### A table of density, minimum direct gap and mean nearest-neighbour distance for crystals of two elements

We report the density, minimum direct gap and mean nearest-neighbour distance of 12 crystals of two elements, calculated at the MS-B86bl level with VASP. The formula alone determines the mean atomic mass listed in the table.

| crystal | mean atomic mass (u) | density (g/cm³) | minimum direct gap (eV) | mean nearest-neighbour distance (Å) |
|---|---|---|---|---|
| CdTe (zinc blende) | 120.00 | 5.602 | 0.86 | 2.848 |
| GeN2 (Pa-3) | 33.55 | 6.453 | 3.14 | 1.650 |
| HfO2 (P4_2/nmc) | 70.16 | 10.442 | 5.07 | 2.050 |
| ZnTe (zinc blende) | 96.49 | 5.524 | 1.35 | 2.661 |
| BeO (P4_2/mnm) | 12.51 | 2.838 | 7.58 | 1.629 |
| CaBr2 (fluorite) | 66.63 | 3.476 | 4.60 | 3.142 |
| HfO2 (Pnma) | 70.16 | 11.750 | 3.69 | 2.136 |
| BaBr2 (fluorite) | 99.05 | 4.078 | 5.41 | 3.400 |
| GaP (wurtzite) | 50.35 | 4.038 | 1.65 | 2.372 |
| BeO (zinc blende) | 12.51 | 2.953 | 7.85 | 1.659 |
| CdSe (R3m) | 95.69 | 5.385 | 0.87 | 2.675 |
| TeO3 (R-3c) | 43.90 | 6.027 | 1.46 | 1.943 |

- Where the mean atomic mass is higher, the mean nearest-neighbour distance is usually larger too.
- For ZnTe and CaBr2, the trend is reversed: 96.49 u against 66.63 u in mean atomic mass, but 2.661 Å against 3.142 Å in mean nearest-neighbour distance, so the mean nearest-neighbour distance of ZnTe is smaller.
- With 3.400 Å, the mean nearest-neighbour distance of BaBr2 is the largest in the set. At the other end, BeO (P4_2/mnm) has 1.629 Å.